Band gap and elastic constant C11 for a set of crystals that contain arsenic

Below are the band gap and elastic constant C11 of 8 crystals that contain arsenic. All values were calculated with PBE, using Quantum ESPRESSO. Calculated with PBE, band gaps usually come out smaller than measured.

| crystal | band gap (eV) | C11 (GPa) |
|---|---|---|
| NbAs (WC type) | 0.000 | 224.2 |
| PdAs2 (Pa-3) | 0.000 | 215.7 |
| AlAs (rock salt) | 0.000 | 161.0 |
| TiAs (rock salt) | 0.000 | 274.4 |
| NbAs (I4_1md) | 0.000 | 268.4 |
| Al5As3P2 (R3m) | 1.402 | 137.6 |
| SrZn2As2 (P-3m1) | 0.251 | 110.5 |
| Al2GaAs2P (I-4m2) | 1.302 | 135.4 |

The elastic constant C11 tends to fall as the band gap rises. Compare Al5As3P2 with SrZn2As2: the band gap is 1.402 eV and 0.251 eV, so Al5As3P2 has the larger band gap. The elastic constant C11 of Al5As3P2 (137.6 GPa) is nevertheless higher than that of SrZn2As2 (110.5 GPa). Mean elastic constant C11: 144.7 GPa for the 3 crystals that contain aluminium, 218.6 GPa for the rest. The elastic constant C11 ranges from 110.5 GPa for SrZn2As2 to 274.4 GPa for TiAs.